Calculated formation energy, volume per atom and density of crystals of space group R3m that contain arsenic

The following values of formation energy, volume per atom and density were calculated for 17 crystals of space group R3m that contain arsenic with SevenNet-0, using SevenNet. The column of mean atomic mass follows from composition alone.

```
crystal       mean atomic mass (u)  formation energy (eV/atom)  volume per atom (Å³)  density (g/cm³)
GaBAs2                          58                      0.0000                 18.21            5.251
BiAs                           142                     -0.0051                 29.19            8.075
SbAs                            98                     -0.0057                 26.72            6.111
In4Sb3As                       112                     -0.1339                 34.77            5.370
Ga4Sb3As                        90                     -0.1748                 28.41            5.253
In7As6P                         92                     -0.2236                 29.11            5.232
Al2Ga5Sb4As3                    80                     -0.2417                 27.26            4.848
Al4Sb3As                        69                     -0.2445                 28.45            3.999
Ga2In3As3P2                     77                     -0.2587                 25.98            4.926
Ga5SbAs4                        77                     -0.2911                 24.90            5.135
AlGa2In2As5                     77                     -0.3126                 26.06            4.912
Ga7As6P                         69                     -0.3555                 23.32            4.926
Al3In2As5                       69                     -0.3693                 25.85            4.401
AlGa4As4P                       64                     -0.3925                 23.10            4.576
KAsCO                           36                     -0.4485                 29.00            2.033
AlGa3AsP3                       50                     -0.4553                 21.47            3.905
Al7As6P                         48                     -0.5156                 23.09            3.439
```

As a rule, though with exceptions, the crystals with a higher density also have a higher formation energy. Ga7As6P and Al4Sb3As run against this tendency: Ga7As6P has the higher density (4.926 g/cm³ against 3.999 g/cm³), yet its formation energy is lower (-0.3555 eV/atom against -0.2445 eV/atom). One more deviation occurs between Ga5SbAs4 and Al2Ga5Sb4As3. Despite the higher density of Ga5SbAs4 (5.135 g/cm³, compared with 4.848 g/cm³ for Al2Ga5Sb4As3), its formation energy is lower: -0.2911 eV/atom against -0.2417 eV/atom. GaBAs2 and In7As6P have nearly the same density (5.251 g/cm³ and 5.232 g/cm³), but their formation energy differs clearly: 0.0000 eV/atom against -0.2236 eV/atom. The highest density in the table belongs to BiAs, at 8.075 g/cm³. The lowest density belongs to KAsCO, at 2.033 g/cm³.